We calculated the net spin moment per atom and volume per atom of 13 crystals of space group P2_1/c that contain oxygen. The method was PBEsol. The calculations ran in VASP 6.6.1.

```
crystal   net moment per atom (μB)  volume per atom (Å³)
MnSe2O6                      0.333                13.617
VTeO4                        0.167                12.269
HfMoO4                       0.329                11.815
YScTi2O6                     0.199                11.508
TiNbO4                       0.023                11.063
HfVO4                        0.167                10.977
IrMoO4                       0.157                10.933
Ni3P2O8                      0.462                10.411
Ni2P2O7                      0.364                10.208
TaRuO4                       0.100                10.062
NbRuO4                       0.046                 9.999
VOF                          0.667                 9.974
VO2                          0.333                 9.021
```

There is no clear link between the net spin moment per atom and the volume per atom in this set. The volume per atom ranges from 9.021 Å³ for VO2 to 13.617 Å³ for MnSe2O6. A similar net spin moment per atom does not mean a similar volume per atom. HfMoO4 and VO2 show this. Their net spin moments per atom are 0.329 μB and 0.333 μB, their volumes per atom 11.815 Å³ and 9.021 Å³.